# A computational survey of band gap and volume per atom in crystals of space group P-4m2 that contain phosphorus

This table collects PBE results for the band gap and volume per atom of 15 crystals of space group P-4m2 that contain phosphorus. I performed the calculations with the unnamed plane-wave code.

```
crystal  band gap (eV)  volume per atom (Å³)
SiP5              0.00                 20.37
Sc2AlP3           0.00                 21.75
Al5P2             0.00                 20.67
AsP2              0.00                 25.43
Sb2P3H            0.00                 24.84
Ga4As3P           0.47                 22.96
Ga4SbP3           0.51                 22.92
GaIn3P4           0.57                 24.99
GaInP2            0.76                 23.56
Ga2AsP            0.81                 22.23
Ga3AsP2           1.01                 21.77
Ga3InP4           1.11                 22.19
Ga4AsP3           1.16                 21.54
Ga5InP6           1.24                 21.74
Al5GaP6           1.62                 20.88
```

The band gap does not follow the volume per atom in any clear way here. Although the volume per atom of Sc2AlP3 (21.75 Å³) is close to that of Ga3AsP2 (21.77 Å³), their band gaps differ markedly, at 0.00 eV and 1.01 eV.